# Table of band gaps for crystals that contain tin

The table below lists band gaps for 8 crystals that contain tin. These are calculated values, obtained with G0W0@PBE using ABINIT. The atomic positions and cell shapes were taken from a prior PBEsol relaxation. The mean atomic mass column comes from the chemical formula alone, not from the calculations.

```
crystal,structure,band gap (eV),mean atomic mass (u)
NaSnP,P6_3mc,1.1,57.6
SnSiO4,Cmmm,4.1,35.1
ZrSnO4,Cmmm,3.7,45.7
NaSnAs,P6_3mc,0.6,72.2
SnO2,P4_2/mnm,2.4,50.2
KSnSb,P6_3mc,0.7,93.2
SiSn,wurtzite,0.6,73.4
SnC,wurtzite,1.5,65.4
```

Crystals with a larger band gap tend to have a lower mean atomic mass, though this is a tendency rather than a strict rule. KSnSb goes against this. Its band gap is larger than that of NaSnAs (0.7 eV against 0.6 eV), yet its mean atomic mass is higher (93.2 u against 72.2 u). Among the crystals, 3 contain oxygen. Their average band gap is 3.4 eV, against 0.9 eV for the rest of the table.